# Calculated bulk modulus and product of resistivity and mean free path of crystals that contain lithium

Below are 8 crystals that contain lithium with their bulk modulus and product of resistivity and mean free path, as calculated in VASP with PBEsol.

| crystal | structure | bulk modulus (GPa) | resistivity × mean free path (×10⁻¹⁶ Ω m²) |
|---|---|---|---|
| LiPd2Sn | Heusler | 126.0 | 8.123 |
| Li2GaAu | F-43m | 70.0 | 8.833 |
| Li2Ag | P6/mmm | 37.4 | 10.133 |
| SrLi | CsCl type | 12.9 | 12.508 |
| SrLi3 | Fm-3m | 13.1 | 12.885 |
| LiRuPb2 | Heusler | 90.1 | 13.892 |
| Li3Ga2 | R-3m | 41.5 | 15.253 |
| Li2HgSn | F-43m | 44.3 | 41.727 |

In terms of bulk modulus, SrLi sits at the low end with 12.9 GPa and LiPd2Sn at the high end with 126.0 GPa. The product of resistivity and mean free path and the bulk modulus show no obvious trend against each other in this set.